Summary of mean nearest-neighbour distance, density of states near the Fermi level and Fermi velocity across crystals of space group P4/mmm

You'll find 8 crystals of space group P4/mmm listed below together with their mean nearest-neighbour distance, density of states near the Fermi level and Fermi velocity, each calculated with PBE using Quantum ESPRESSO 7.5.

| crystal | mean nearest-neighbour distance (Å) | DOS within 0.2 eV of the Fermi level (states/eV per atom) | mean Fermi velocity (×10⁵ m/s) |
|---|---|---|---|
| AlGaNi2 | 2.516 | 0.42 | 6.94 |
| TaVC2 | 2.167 | 0.51 | 5.15 |
| TiTaGe2 | 2.793 | 0.73 | 3.80 |
| Ti2AlGa | 2.810 | 0.81 | 3.53 |
| TiIn | 3.005 | 0.83 | 3.59 |
| NiW | 2.663 | 0.96 | 3.81 |
| TiW | 2.678 | 1.20 | 3.89 |
| NiRu | 2.595 | 1.42 | 3.60 |

If you compare two crystals, the one with the larger mean nearest-neighbour distance usually has the lower Fermi velocity. TiW has a larger mean nearest-neighbour distance than NiRu (2.678 Å against 2.595 Å), but its Fermi velocity, 3.89 ×10⁵ m/s, is higher than that of NiRu, 3.60 ×10⁵ m/s.